We calculated the work function and net spin moment per atom of 8 films that contain chromium with LDA, using SIESTA, and collected the results in the table below. Prior to these calculations, the structures were relaxed with PBE.

| crystal | crystal structure | film | work function (eV) | net moment per atom (μB) |
|---|---|---|---|---|
| CrAgTe2(11-20) | R3m | 8.2 Å | 5.016 | 0.75 |
| Li2CrO3(010) | Cc | 12.7 Å | 4.974 | 0.33 |
| CrSi(11-20) | P6_3/mmc | 8.3 Å | 4.902 | 0.99 |
| CrGeTe2(100) | Pnnm | 13.6 Å | 4.601 | 1.00 |
| MnCrTe2(110) | P4/mmm | 11.5 Å | 4.442 | 2.14 |
| NaCrSe2(11-20) | R-3m | 3.8 Å | 4.309 | 0.75 |
| NaCrSeS(11-20) | R3m | 7.4 Å | 4.097 | 0.75 |
| Ti2CrN3(110) | I4/mmm | 4.2 Å | 3.330 | 0.39 |

The extremes of the net spin moment per atom were 2.14 μB for MnCrTe2(110) and 0.33 μB for Li2CrO3(010). The values gave no indication of a clear link between the work function and the net spin moment per atom. The mean net spin moment per atom was 1.30 μB among the 3 crystals that contain tellurium and 0.64 μB among the others.